Using SIESTA at the optB88-vdW level, we calculated the net spin moment per atom and density of 8 crystals that contain titanium. The results are tabulated below.

| crystal | net moment per atom (μB) | density (g/cm³) |
|---|---|---|
| ZrTiCl6 (P-31m) | 0.07 | 2.93 |
| TiGaCl6 (R3) | 0.12 | 2.99 |
| NaTiS2 (R-3m) | 0.18 | 3.06 |
| Ti2IBr2Cl3 (Pm) | 0.00 | 3.70 |
| TiTaO4 (Cmmm) | 0.10 | 7.14 |
| TiMnCo2 (Heusler) | 1.24 | 7.41 |
| TiCd2 (P6_3/mmc) | 0.49 | 7.57 |
| TiCo2Sn (Heusler) | 0.50 | 8.38 |

The largest net spin moment per atom in the table belongs to TiMnCo2, at 1.24 μB, and the smallest to Ti2IBr2Cl3, at 0.00 μB. The net spin moment per atom and the density broadly move together: crystals with a larger net spin moment per atom mostly show a higher density. For TiGaCl6 and Ti2IBr2Cl3 the pattern is reversed: TiGaCl6 has the larger net spin moment per atom (0.12 μB vs 0.00 μB) but the lower density (2.99 g/cm³ vs 3.70 g/cm³). The mean net spin moment per atom is 0.06 μB among the 3 crystals that contain chlorine and 0.50 μB among the rest.